The table lists minimum direct gaps for 8 crystals that contain silicon, calculated with r2SCAN+D3(BJ) in GPAW. All crystals were first relaxed with r2SCAN, and the calculations were then performed on the relaxed structures. The mean atomic mass in the table comes from the formula of each crystal rather than from the calculations.

| crystal | structure | minimum direct gap (eV) | mean atomic mass (u) |
|---|---|---|---|
| Cu2HgSiTe4 | I-42m | 0.349 | 108 |
| Ca2Si | antifluorite | 0.798 | 36 |
| MgCu2SiSe2S2 | Fmm2 | 1.667 | 50 |
| Si6GeC5 | P31m | 1.869 | 25 |
| Si2GePbO8 | C2 | 2.538 | 39 |
| Si2GeSnO8 | C2 | 4.167 | 31 |
| Na2SiO3 | Cmc2_1 | 4.973 | 20 |
| SiO2 | P6_222 | 6.548 | 20 |

- Among these crystals, SiO2 has the largest minimum direct gap, 6.548 eV, and Cu2HgSiTe4 has the smallest, 0.349 eV.
- As a rule, though not without exceptions, the mean atomic mass is lower for crystals whose minimum direct gap is larger.
- The tendency does not hold for MgCu2SiSe2S2 and Ca2Si. Although the minimum direct gap of MgCu2SiSe2S2 is larger (1.667 eV compared with 0.798 eV), its mean atomic mass of 50 u is higher than the 36 u of Ca2Si.